I calculated the mean nearest-neighbour distance, energy above the bulk and layer spacing of 17 sheets that contain tungsten with PET-OMat-S+D3(BJ), using UPET 0.3.1, and the values are collected in the table below.

\begin{tabular}{lrrrr}
\hline
crystal & form & mean nearest-neighbour distance (Å) & energy above the bulk (J/m²) & layer spacing (Å) \\
\hline
WTeSe & 4 layers & 2.6053 & 0.645 & 6.631 \\
WMoTe4 & 2 layers & 2.7193 & 0.603 & 6.885 \\
WSe2 & 4 layers & 2.5362 & 0.584 & 6.449 \\
WMoSe4 & 4 layers & 2.5303 & 0.574 & 6.413 \\
WMo2Se6 & 2 layers & 2.5295 & 0.568 & 6.387 \\
W2MoSe2S4 & 2 layers & 2.4304 & 0.551 & 6.249 \\
W3MoSeS7 & 2 layers & 2.4147 & 0.546 & 6.195 \\
WMo2Se3S3 & 2 layers & 2.4414 & 0.542 & 6.285 \\
WMoSe2S2 & 3 layers & 2.4422 & 0.539 & 6.309 \\
WMoTe2S2 & 2 layers & 2.5047 & 0.536 & 6.778 \\
W2MoSeS5 & 2 layers & 2.4170 & 0.534 & 6.197 \\
WMoS4 & 2 layers & 2.4024 & 0.524 & 6.143 \\
WMo3S8 & 2 layers & 2.3996 & 0.512 & 6.122 \\
WMo2S6 & 2 layers & 2.4011 & 0.508 & 6.126 \\
HfW2O8 & 3 layers & 1.8245 & 0.424 & 6.213 \\
WMoO4 & 2 layers & 2.0467 & 0.409 & 5.056 \\
WS3 & 2 layers & 2.2280 & 0.388 & 5.473 \\
\hline
\end{tabular}

WTeSe comes out on top in energy above the bulk at 0.645 J/m², while WS3 sits at the bottom with 0.388 J/m². Where the energy above the bulk is higher, the mean nearest-neighbour distance is mostly larger as well. One case that goes against this is W2MoSe2S4 and WMoTe2S2: W2MoSe2S4 has the higher energy above the bulk of the two (0.551 J/m² against 0.536 J/m²), yet its mean nearest-neighbour distance of 2.4304 Å is smaller than the 2.5047 Å of WMoTe2S2. Split by whether they contain tellurium, the crystals give mean energies above the bulk of 0.595 J/m² (those 3) and 0.514 J/m² (the rest).